For 10 crystals that contain tellurium, the density and mean nearest-neighbour distance were computed with UPET using PET-OMAD-S. The values are collected in the table below. As for the mean atomic mass, it follows from the formula alone and is not a product of the calculations.

\begin{tabular}{lrrrr}
\hline
crystal & structure & mean atomic mass (u) & density (g/cm³) & mean nearest-neighbour distance (Å) \\
\hline
CoCuTe4 & P2\_1/c & 105.48 & 8.1 & 2.57 \\
NaScTeS & P2\_1/m & 56.90 & 4.0 & 2.74 \\
SrGeTeS6 & P-31c & 53.36 & 3.6 & 2.45 \\
GeSn2Te3 & P-3m1 & 115.47 & 6.6 & 3.05 \\
Ge3SnTe4 & P4/mmm & 105.88 & 6.5 & 2.95 \\
Zn2TeSe & Cm & 84.33 & 5.6 & 2.49 \\
ZnTe & P6\_422 & 96.49 & 6.4 & 2.67 \\
Mg4Te3Se & R3m & 69.87 & 3.7 & 2.70 \\
NiTe & NiAs type & 93.15 & 8.6 & 2.62 \\
GaSbTeS2 & Imm2 & 76.64 & 4.3 & 2.45 \\
\hline
\end{tabular}

A higher density generally goes along with a higher mean atomic mass in this table. The tendency is not without exceptions. Thus NiTe has a higher density than Ge3SnTe4 (8.6 g/cm³ against 6.5 g/cm³), yet its mean atomic mass is lower: 93.15 u compared with 105.88 u. Why Ge3SnTe4 is less dense than NiTe despite its heavier atoms follows from the volumes per atom, 27.0 Å³ and 17.9 Å³. Density equals mean atomic mass over volume per atom, and the greater volume in Ge3SnTe4 outweighs the greater mass. Of the crystals listed, 3 contain sulfur. Their mean density is 4.0 g/cm³, against 6.5 g/cm³ for the remainder. Within this set, NiTe shows the highest density and SrGeTeS6 the lowest.